### A table of minimum direct gap, mean nearest-neighbour distance and effective hole mass for crystals of three elements

We calculated the minimum direct gap, mean nearest-neighbour distance and effective hole mass of 9 crystals of three elements with rev-vdW-DF2, using VASP. The results are shown in the table below. We should keep in mind that the mean atomic mass is not a calculated result. It is simply read off from the formula.

| crystal | structure | mean atomic mass (u) | minimum direct gap (eV) | mean nearest-neighbour distance (Å) | hole mass (mₑ) |
|---|---|---|---|---|---|
| Sn3PbO4 | Cm | 78.42 | 1.5 | 2.1692 | 1.107 |
| WMoSe4 | Pmma | 99.28 | 1.1 | 2.5416 | 0.976 |
| Sb4Se3S3 | Pmc2_1 | 82.01 | 0.9 | 2.6330 | 0.674 |
| TiGeO3 | P4mm | 33.70 | 2.7 | 1.9165 | 0.642 |
| W2Te3Se | P-6m2 | 138.24 | 0.6 | 2.6910 | 0.602 |
| WMo3O8 | Pmm2 | 49.97 | 1.4 | 2.0359 | 0.497 |
| Hf3Se5S | R3 | 106.93 | 1.2 | 2.6137 | 0.303 |
| GeSn3Se4 | Pm | 93.08 | 0.8 | 2.7173 | 0.242 |
| MgPbSe2 | Cm | 97.36 | 1.0 | 2.6815 | 0.175 |

In this table, a larger mean nearest-neighbour distance mostly comes with a smaller minimum direct gap. We should read this as a tendency, since not every pair of crystals follows it. Sn3PbO4 does not follow this pattern. Its mean nearest-neighbour distance of 2.1692 Å is larger than the 2.0359 Å of WMo3O8, yet its minimum direct gap, 1.5 eV, is larger than that of WMo3O8 (1.4 eV). If we pick out the 6 crystals that contain selenium, their mean minimum direct gap comes to 0.9 eV. The others have a mean minimum direct gap of 1.9 eV. The crystal with the largest minimum direct gap is TiGeO3 (2.7 eV), and the one with the smallest minimum direct gap is W2Te3Se (0.6 eV).